Elastic constant C13, shear modulus, elastic constant C11 and volume per atom of crystals of space group P4/mmm

We ran PET-OMat-S calculations in UPET 0.3.1 for 12 crystals of space group P4/mmm. The table shows the resulting elastic constant C13, shear modulus, elastic constant C11 and volume per atom.

| crystal | C13 (GPa) | shear modulus (GPa) | C11 (GPa) | volume per atom (Å³) |
|---|---|---|---|---|
| TiAlPt2 | 168.30 | 62 | 214.9 | 15.06 |
| KLaSn2Se6 | 28.55 | 8 | 50.2 | 30.03 |
| Mn2Fe4CoPt | 164.68 | 61 | 208.1 | 12.06 |
| Ti2VMoSi8 | 90.79 | 88 | 203.6 | 13.76 |
| Ga3Ni9C | 147.11 | 72 | 308.7 | 11.20 |
| Sr2MnHgO4 | 10.38 | 23 | 149.1 | 17.71 |
| Zn2AlPt3 | 141.14 | 63 | 289.0 | 14.65 |
| Mn2FeSiC | 108.03 | 88 | 431.9 | 10.33 |
| Mn6FePtN2 | 44.01 | 56 | 169.1 | 11.52 |
| Al4CuIr5 | 154.45 | 115 | 360.7 | 13.62 |
| Ba2CeWS6 | 32.11 | 27 | 111.3 | 26.13 |
| TiNbAl2Ru4 | 145.54 | 97 | 342.7 | 14.49 |

TiAlPt2 has the highest elastic constant C13, at 168.30 GPa. Sr2MnHgO4 has the lowest elastic constant C13, at 10.38 GPa. Crystals with a higher elastic constant C11 mostly have a higher elastic constant C13 as well. The trend fails for Mn2FeSiC and TiAlPt2. Mn2FeSiC has the higher elastic constant C11 of the two, 431.9 GPa against 214.9 GPa. Still, its elastic constant C13 is lower, at 108.03 GPa against 168.30 GPa. A further case is TiNbAl2Ru4 against Mn2Fe4CoPt. With 342.7 GPa, TiNbAl2Ru4's elastic constant C11 is higher than the 208.1 GPa of Mn2Fe4CoPt. Even so, TiNbAl2Ru4's elastic constant C13 of 145.54 GPa is lower than the 164.68 GPa of Mn2Fe4CoPt. Crystals that contain aluminium (4 of them) average 152.36 GPa in elastic constant C13, the rest 78.21 GPa.